**Calculated substitution energy, distance to the site's neighbours and change in volume per atom of cadmium-doped crystals**

Calculated values of substitution energy, distance to the site's neighbours and change in volume per atom are reported here for 8 cadmium-doped crystals. They were obtained with SevenNet 0.13.0 at the SevenNet-l3i5 level.

```
crystal     crystal structure                                                             defect  substitution energy (eV)  mean distance to neighbours (Å)  change in volume (%)
Hf4AlInC2               P-6m2                                         Cd-doped, cell of 32 atoms                       0.5                           3.2413                  -0.1
AlGa2Sb3                   Cm                                         Cd-doped, cell of 24 atoms                       0.1                           2.8132                   1.6
GaAs                    I-4m2  Cd-doped, −3% biaxial strain in the (001) plane, cell of 32 atoms                       0.7                           2.5929                   0.9
AlGa2In3P6                 C2                                         Cd-doped, cell of 36 atoms                       0.5                           2.5637                  -0.1
Al2GaInO6                  R3                                         Cd-doped, cell of 40 atoms                       3.2                           2.3034                   2.0
LuAl2GaO6                  R3                                         Cd-doped, cell of 40 atoms                       2.9                           2.2991                   3.0
AlIn3N4                 P-43m                                         Cd-doped, cell of 32 atoms                       4.3                           2.2666                   3.0
AlGaO3                     Cm                                         Cd-doped, cell of 30 atoms                       4.5                           2.1018                   3.6
```

Crystals with a higher substitution energy generally have a smaller distance to the site's neighbours, although the trend is not without exceptions. A comparison of Cd-doped Hf4AlInC2 and Cd-doped AlGa2Sb3 runs against this tendency. Cd-doped Hf4AlInC2 has the higher substitution energy of the two (0.5 eV against 0.1 eV), while its distance to the site's neighbours (3.2413 Å) is larger than that of Cd-doped AlGa2Sb3 (2.8132 Å). Taking the 3 entries that contain oxygen separately, we obtain a mean distance to the site's neighbours of 2.2348 Å, against 2.6955 Å for the rest of the table.

Only neutral defects were treated, with the pure elements taken as the source and sink of exchanged atoms.